**Films that contain aluminium: minimum direct gap, electron affinity and ionisation energy**

VASP 6.6.1 calculations with r2SCAN supplied the minimum direct gap, electron affinity and ionisation energy of the 16 films that contain aluminium tabulated below. All structures were first relaxed with PBE.

| crystal | crystal structure | film | minimum direct gap (eV) | electron affinity (eV) | ionisation energy (eV) |
|---|---|---|---|---|---|
| AlIn2AsP2(100) | Imm2 | 6.2 Å | 1.22 | 4.62 | 5.57 |
| AlIn4As3P2(11-20) | R3m | 6.4 Å | 0.98 | 4.51 | 5.37 |
| AlIn4As4P(11-20) | R3m | 6.4 Å | 1.00 | 4.50 | 5.31 |
| Al2GaAs3(100) | – | 10 Å, As at the surface | 1.53 | 4.35 | 5.49 |
| Al2AsP(11-20) | R3m | 11.9 Å | 1.83 | 4.33 | 5.77 |
| AlInSbP(11-20) | P3m1 | 6.5 Å | 1.34 | 4.32 | 5.35 |
| InAlN2(11-20) | P3m1 | 10.0 Å | 1.30 | 4.13 | 5.43 |
| Al2PN(11-20) | R3m | 8.7 Å | 1.35 | 4.12 | 5.22 |
| Al4InSb5(11-20) | R3m | 4.5 Å | 1.74 | 3.67 | 5.30 |
| ScAlN2(10-10) | R-3m | 5.3 Å | 1.04 | 3.64 | 4.62 |
| AlInP2(11-20) | R3m | 4.0 Å | 2.49 | 3.61 | 5.99 |
| Al2Ga2InAs5(11-20) | R3m | 4.1 Å | 2.17 | 3.58 | 5.62 |
| Al2CS(11-20) | R3m | 6.9 Å | 1.49 | 3.56 | 4.99 |
| GaAlN2(010) | Pmc2_1 | 16.5 Å | 2.72 | 3.40 | 5.98 |
| Al2O3(110) | C2/m | 11.4 Å | 4.00 | 2.81 | 6.74 |
| AlH3(010) | Pnnm | 3.7 Å | 3.86 | 2.69 | 6.55 |

A higher ionisation energy goes, on the whole, with a larger minimum direct gap. Against the trend, AlIn2AsP2(100) combines a higher ionisation energy than Al4InSb5(11-20) (5.57 eV versus 5.30 eV) with a smaller minimum direct gap (1.22 eV versus 1.74 eV). Between ScAlN2(10-10), at 4.62 eV, and Al2O3(110), at 6.74 eV, lie all other ionisation energies of the table.